### Calculated entropy at 298 K, transverse speed of sound, maximum zone-centre phonon frequency without LO shift and minimum optical phonon frequency for crystals of two elements

We calculated the entropy at 298 K, transverse speed of sound, maximum zone-centre phonon frequency without LO shift and minimum optical phonon frequency of 9 crystals of two elements with PBEsol, using VASP. The table shows the results.

| crystal | structure | entropy at 298 K (J/(K·mol of atoms)) | transverse speed of sound (km/s) | max. phonon at Γ, no LO shift (cm⁻¹) | min. optical phonon at Γ (cm⁻¹) |
|---|---|---|---|---|---|
| TiN | P6_3/mmc | 14.6 | 4.7 | 653.67 | 276 |
| WSi2 | P6_222 | 22.4 | 4.0 | 419.09 | 155 |
| NbSi2 | P6_422 | 21.3 | 5.1 | 398.49 | 142 |
| Cu2Pt | cubic Laves | 36.5 | 2.2 | 394.16 | 57 |
| V3Si | Pm-3n | 24.3 | 2.7 | 352.05 | 92 |
| Nb3Os | Pm-3n | 32.1 | 2.9 | 307.07 | 128 |
| Al2Pd | antifluorite | 28.7 | 2.7 | 283.49 | 243 |
| HfW2 | cubic Laves | 35.7 | 2.4 | 276.19 | 132 |
| CuSe2 | Pa-3 | 38.7 | 2.2 | 247.29 | 78 |

The 3 crystals that contain silicon have a mean transverse speed of sound of 3.9 km/s, while the others have one of 2.9 km/s. Crystals with a higher entropy at 298 K mostly have a lower transverse speed of sound. Nb3Os and V3Si break the pattern. The entropy at 298 K is 32.1 J/(K·mol of atoms) for Nb3Os and 24.3 J/(K·mol of atoms) for V3Si, yet the transverse speed of sound of Nb3Os, 2.9 km/s, is higher than the 2.7 km/s of V3Si.